**Table of band gaps for crystals that contain gallium**

For 13 crystals that contain gallium, I calculated the band gaps with SCAN in VASP. The results are in the table below. The crystal structures had been relaxed beforehand with r2SCAN. Unlike the other columns, the mean atomic mass is taken from the formula rather than from the calculations.

```
crystal            band gap (eV)  mean atomic mass (u)
AlGa2B3N6 (Cm)              3.53                 23.57
VGaO4 (C2/m)                2.46                 30.78
Ga2O3 (C2/m)                2.81                 37.49
Al4GaAsP4 (R3m)             1.72                 37.65
NbGaO4 (C2/m)               3.97                 37.77
Sr2AlGaSi2H2 (Pm)           0.60                 41.27
GaInCuO4 (R3m)              0.00                 44.58
AlGaAsP (R3m)               1.56                 50.65
Sc6GaTe2 (P-62m)            0.00                 66.07
Ga2Cu (CdI2 type)           0.00                 67.66
AlGaSbAs (P3m1)             0.00                 73.35
Nb6AlGa (Pm-3)              0.00                 81.77
GaSb (P4/mmm)               0.00                 95.74
```

Of the crystals in the table, 4 contain oxygen. Their mean band gap is 2.31 eV, while that of the others is 0.82 eV. There is a general tendency for the mean atomic mass to be lower where the band gap is larger. An exception can be seen in NbGaO4, whose band gap (3.97 eV) is larger than that of VGaO4 (2.46 eV), while its mean atomic mass (37.77 u) is higher than that of VGaO4 (30.78 u).